This section reports calculated work function and density of states near the Fermi level for 8 films with (100) faces. All values come from PBE+rVV10L calculations carried out in VASP. The geometries used here are not relaxed with the same method as the properties. They come from an earlier relaxation with PBEsol.

| crystal | crystal structure | film | work function (eV) | DOS within 0.2 eV of the Fermi level (states/eV per atom) |
|---|---|---|---|---|
| Fe3NiRu(100) | – | 12 Å, Ru at the surface | 4.81 | 1.4 |
| ZrCuSiP(100) | P4/nmm | 7.1 Å | 4.74 | 0.5 |
| Ni2SiGe(100) | – | 9 Å, Ge at the surface | 4.66 | 0.4 |
| Ni5Pd(100) | – | 8 Å, Ni at the surface | 4.63 | 1.6 |
| Pd4S(100) | P-42_1c | 7.7 Å | 4.90 | 0.6 |
| VIr3(100) | I4/mmm | 9.5 Å | 5.07 | 1.1 |
| HfCoNiSi2(100) | I-4m2 | 5.5 Å | 4.66 | 1.0 |
| Fe4Ni(100) | – | 12 Å, Fe at the surface | 4.24 | 1.1 |

- At 1.6 states/eV per atom, the density of states near the Fermi level of Ni5Pd(100) exceeds that of every other entry, and at 0.4 states/eV per atom, the density of states near the Fermi level of Ni2SiGe(100) is below all the rest.
- There is no evident trend linking the work function to the density of states near the Fermi level across these entries.
- Among the crystals that contain silicon, 3 in all, the mean density of states near the Fermi level comes to 0.6 states/eV per atom, whereas the other entries give a mean of 1.2 states/eV per atom.